For 6 films that contain niobium we give the work function, mean nearest-neighbour distance and density of states at the Fermi level. All values were computed with r2SCAN using the unnamed plane-wave code.

<table>
<tr><th>crystal</th><th>crystal structure</th><th>film</th><th>work function (eV)</th><th>mean nearest-neighbour distance (Å)</th><th>DOS at the Fermi level (states/eV per atom)</th></tr>
<tr><td>Ti2Nb3Si5C10(11-20)</td><td>–</td><td>8 Å, Ti at the surface</td><td>3.81</td><td>1.8966</td><td>0.408</td></tr>
<tr><td>Nb3W2Si5C10(11-20)</td><td>–</td><td>8 Å, W at the surface</td><td>4.57</td><td>1.8957</td><td>0.384</td></tr>
<tr><td>NbSiC2(11-20)</td><td>–</td><td>8 Å, Nb at the surface</td><td>3.99</td><td>1.9004</td><td>0.271</td></tr>
<tr><td>Ta2Nb3Si5C10(11-20)</td><td>–</td><td>8 Å, Ta at the surface</td><td>4.14</td><td>1.8988</td><td>0.249</td></tr>
<tr><td>Nb2VWO8(010)</td><td>Cmm2</td><td>3.4 Å</td><td>4.80</td><td>1.9381</td><td>0.197</td></tr>
<tr><td>ScNbC2(11-20)</td><td>R-3m</td><td>9.6 Å</td><td>3.44</td><td>2.1191</td><td>0.135</td></tr>
</table>

Crystals with a higher density of states at the Fermi level mostly have a smaller mean nearest-neighbour distance. Ti2Nb3Si5C10(11-20) and Nb3W2Si5C10(11-20) go against this: Ti2Nb3Si5C10(11-20) has the higher density of states at the Fermi level (0.408 states/eV per atom against 0.384 states/eV per atom), yet its mean nearest-neighbour distance is larger (1.8966 Å against 1.8957 Å). Ti2Nb3Si5C10(11-20) has the highest density of states at the Fermi level in the table (0.408 states/eV per atom) and ScNbC2(11-20) the lowest (0.135 states/eV per atom).